### Crystals that contain sulfur: calculated longitudinal speed of sound, Poisson's ratio and volume per atom

Here we have 10 crystals that contain sulfur, and for each of them the longitudinal speed of sound, Poisson's ratio and volume per atom as calculated with PBE. The calculations were run in the unnamed plane-wave code.

| crystal | structure | longitudinal speed of sound (km/s) | Poisson's ratio | volume per atom (Å³) |
|---|---|---|---|---|
| FeS2 | Pa-3 | 8.194 | 0.16 | 13.1 |
| Ba2Hf2S3O3 | Fmmm | 5.378 | 0.24 | 19.9 |
| Zn3TeS2 | P3m1 | 4.505 | 0.29 | 23.1 |
| ZrSn3S8 | R-3m | 4.089 | 0.24 | 24.5 |
| Sn4Se3S5 | R3m | 3.730 | 0.24 | 25.9 |
| Zr2AsP3S12 | Pm | 3.579 | 0.26 | 26.2 |
| Mg3TeS2 | P3m1 | 4.941 | 0.34 | 26.5 |
| K4GeCS6 | P-62m | 3.645 | 0.33 | 29.3 |
| BaS2 | C2/c | 3.776 | 0.32 | 30.0 |
| Sb2Te2S | P2_1/m | 2.018 | 0.23 | 33.0 |

The largest volume per atom in the table belongs to Sb2Te2S, at 33.0 Å³, and the smallest to FeS2, at 13.1 Å³. As a rule, though not a strict one, the crystals with a higher longitudinal speed of sound are those with a smaller volume per atom. One exception is BaS2 compared with Zr2AsP3S12. Although the longitudinal speed of sound of BaS2 is higher, at 3.776 km/s against 3.579 km/s, its volume per atom of 30.0 Å³ is larger than the 26.2 Å³ of Zr2AsP3S12.

These results say nothing about whether every crystal here can be made, and some of them exist only on paper.